For 9 crystals that contain hafnium, the densities of states near the Fermi level were computed at the PBEsol level with GPAW 26.7.0. The results are collected in the table. The geometries used here had been relaxed with PBE. The mean atomic mass given in the table is derived from the formula, not from the calculations.

| crystal | structure | DOS within 0.2 eV of the Fermi level (states/eV per atom) | mean atomic mass (u) |
|---|---|---|---|
| LiHf2GaO6 | P4/mmm | 0.58 | 53 |
| ZrHfCoP | Pm | 0.78 | 90 |
| HfTiW4 | F-43m | 0.43 | 160 |
| LaHf3Bi5 | P-62m | 0.54 | 191 |
| ZrHfCoP | P2_1/m | 0.78 | 90 |
| HfGa | WC type | 1.05 | 124 |
| HfNiSi2 | Pmma | 0.44 | 73 |
| HfW2CN2 | I4/mmm | 0.46 | 98 |
| HfC | NiAs type | 0.23 | 95 |

No systematic connection is found between the mean atomic mass and the density of states near the Fermi level of the crystals listed. Among the crystals listed, HfGa has the highest density of states near the Fermi level, at 1.05 states/eV per atom, and HfC the lowest, at 0.23 states/eV per atom.